For 8 crystals of two elements we calculated the estimated Vickers hardness and bulk modulus with WC, using SIESTA 5.4.2, and the results are collected in the table below. The mean atomic mass is not a result of the calculations but follows directly from the formula.

```
crystal             estimated Vickers hardness (GPa)  mean atomic mass (u)  bulk modulus (GPa)
GaSb (wurtzite)                                 4.45                  95.7                50.3
AlSb (Pa-3)                                     4.66                  74.4                54.5
InP (wurtzite)                                  4.75                  72.9                65.2
GaAs (zinc blende)                              6.31                  72.3                68.6
Si5Sn3 (P-43m)                                  6.24                  62.1                67.1
AlAs (zinc blende)                              5.95                  51.0                70.8
GaP (zinc blende)                               8.10                  50.3                84.5
Si7Ge (P-43m)                                   8.88                  33.7                88.0
```

The bulk modulus is highest for Si7Ge (88.0 GPa) and lowest for GaSb (50.3 GPa). As a rule, though not in every case, the crystals with a higher bulk modulus are those with a lower mean atomic mass. GaAs and Si5Sn3 run against this tendency. Although the bulk modulus of GaAs is higher, 68.6 GPa as against 67.1 GPa, its mean atomic mass (72.3 u) is higher than that of Si5Sn3 (62.1 u).